Minimum direct gaps of crystals of two elements

The minimum direct gaps tabulated here were calculated for 10 crystals of two elements. The calculations used PBE and were run in ABINIT. Note on method: the structures were relaxed with PBEsol ahead of, and independently of, the calculations reported here. Of the quantities tabulated, only the mean atomic mass is obtained from the formula rather than calculated.

```
crystal  structure  mean atomic mass (u)  minimum direct gap (eV)
CdTe      wurtzite                120.00                      0.8
CO2         P6_222                 14.67                      6.4
K3Sb         Fm-3m                 59.76                      0.9
ZnTe      wurtzite                 96.49                      1.4
PbSe     rock salt                143.09                      0.3
Si3N4        I-43d                 20.04                      4.3
SiO2      I4_1/amd                 20.03                      6.9
Sc4C3         R-3m                 30.84                      0.2
FeS2          Pnnm                 39.99                      1.2
SiO2        P6_222                 20.03                      5.8
```

The minimum direct gap and the mean atomic mass broadly move in opposite directions: entries whose minimum direct gap is larger mostly have a mean atomic mass that is lower. One departure from the trend involves ZnTe and Sc4C3. The minimum direct gap is 1.4 eV for ZnTe and 0.2 eV for Sc4C3, whereas the mean atomic mass is 96.49 u and 30.84 u respectively, so the mean atomic mass of ZnTe is higher despite its larger minimum direct gap. The minimum direct gap ranges from 0.2 eV for Sc4C3 up to 6.9 eV for SiO2 (I4_1/amd).